The defect formation energy, outward shift of the neighbours and maximum gap near the Fermi level of 8 point defects in crystals that contain copper are given in the table. All of them were obtained from calculations with r2SCAN in the unnamed plane-wave code.

```json
[
  {"crystal": "Cu2AgAsS4", "crystal structure": "I-42m", "defect": "S-on-As antisite, cell of 40 atoms", "defect formation energy (eV)": 2.2, "mean outward shift of neighbours (Å)": 0.04, "max. gap near the Fermi level (eV)": 0.26},
  {"crystal": "CuP2", "crystal structure": "P2_1/c", "defect": "P vacancy (5-fold site), cell of 23 atoms", "defect formation energy (eV)": 2.3, "mean outward shift of neighbours (Å)": -0.08, "max. gap near the Fermi level (eV)": 0.66},
  {"crystal": "Cu3TeS3Cl", "crystal structure": "R3m", "defect": "Te vacancy, cell of 31 atoms", "defect formation energy (eV)": 1.8, "mean outward shift of neighbours (Å)": -0.20, "max. gap near the Fermi level (eV)": 0.70},
  {"crystal": "GaCuSeS", "crystal structure": "Cc", "defect": "S-on-Se antisite, +0.75% biaxial strain in the (001) plane, cell of 32 atoms", "defect formation energy (eV)": -0.2, "mean outward shift of neighbours (Å)": -0.10, "max. gap near the Fermi level (eV)": 0.83},
  {"crystal": "Cu3AgO2", "crystal structure": "R-3m", "defect": "Ag-on-Cu antisite, cell of 24 atoms", "defect formation energy (eV)": 0.7, "mean outward shift of neighbours (Å)": 0.24, "max. gap near the Fermi level (eV)": 0.91},
  {"crystal": "ScGaCu2O4", "crystal structure": "P-3m1", "defect": "Sc-on-Cu antisite, cell of 32 atoms", "defect formation energy (eV)": -1.2, "mean outward shift of neighbours (Å)": 0.12, "max. gap near the Fermi level (eV)": 1.20},
  {"crystal": "ScAlCu2O4", "crystal structure": "P-3m1", "defect": "Sc vacancy, cell of 31 atoms", "defect formation energy (eV)": 11.0, "mean outward shift of neighbours (Å)": 0.13, "max. gap near the Fermi level (eV)": 1.75},
  {"crystal": "Ba2CuO2F", "crystal structure": "R-3m", "defect": "Ba vacancy, cell of 41 atoms", "defect formation energy (eV)": 6.5, "mean outward shift of neighbours (Å)": 0.31, "max. gap near the Fermi level (eV)": 2.65}
]
```

The outward shift of the neighbours and the maximum gap near the Fermi level mostly move together in this table, with a larger outward shift of the neighbours usually meaning a larger maximum gap near the Fermi level. The tendency does not hold for the S-on-As antisite in Cu2AgAsS4 and the Te vacancy in Cu3TeS3Cl. Although the S-on-As antisite in Cu2AgAsS4 has a larger outward shift of the neighbours (0.04 Å against -0.20 Å), its maximum gap near the Fermi level (0.26 eV) is smaller than that of the Te vacancy in Cu3TeS3Cl (0.70 eV). If you separate out the 4 crystals that contain oxygen, their mean maximum gap near the Fermi level is 1.63 eV, compared with 0.61 eV for the rest. The maximum gap near the Fermi level ranges from 0.26 eV for the S-on-As antisite in Cu2AgAsS4 up to 2.65 eV for the Ba vacancy in Ba2CuO2F.